Crystals of space group Pm: densities of states near the Fermi level

Calculations with revPBE in GPAW provide the densities of states near the Fermi level of the 8 crystals of space group Pm shown in the table below. The geometries were not optimised in this step, having previously been relaxed with PBEsol. It should be kept in mind that the mean atomic mass is determined by the formula, not by the calculations.

```
crystal      mean atomic mass (u)  DOS within 0.2 eV of the Fermi level (states/eV per atom)
Ni2PdIrSi4                   66.0                                                       0.28
CoNi3Si2Ge2                  54.6                                                       0.28
Ni3WSi3Ge                    64.6                                                       0.40
TaNi3Si3Ge                   64.2                                                       0.42
Hf3NiSi4                     88.3                                                       0.46
Zr3NiSi4                     55.6                                                       0.53
TiNi3Si3Ge                   47.6                                                       0.54
TiCoNi2Ge4                   64.3                                                       0.65
```

Although the mean atomic mass of TaNi3Si3Ge (64.2 u) is close to that of TiCoNi2Ge4 (64.3 u), their density of states near the Fermi level differs markedly: 0.42 states/eV per atom against 0.65 states/eV per atom. No clear relation between the mean atomic mass and the density of states near the Fermi level is evident in this table.